# Calculated density, lattice parameter a and formation energy for a set of crystals with the antifluorite structure

I calculated the density, lattice parameter a and formation energy of 10 crystals with the antifluorite structure with PET-OMAD-S in UPET. The results are in the table.

```
crystal,density (g/cm³),a (Å),formation energy (eV/atom)
Ca2Si,2.02,7.09,-0.466
Na2Se,2.66,6.78,-1.040
Mg2Sn,3.63,6.74,-0.217
Ge2Sn,5.86,6.69,0.353
Na2S,1.88,6.51,-1.072
Mg2Ge,3.13,6.36,-0.287
Zn2Au,10.12,5.99,-0.103
Al2Pt,8.07,5.90,-0.857
Zn2Si,5.36,5.82,0.100
Ir2P,16.27,5.54,-0.450
```

There is a tendency for the lattice parameter a to be smaller in crystals whose density is higher. An exception is Na2Se: its density is higher than that of Na2S (2.66 g/cm³ against 1.88 g/cm³), yet its lattice parameter a is larger (6.78 Å against 6.51 Å). The lattice parameter a ranges from 5.54 Å for Ir2P to 7.09 Å for Ca2Si.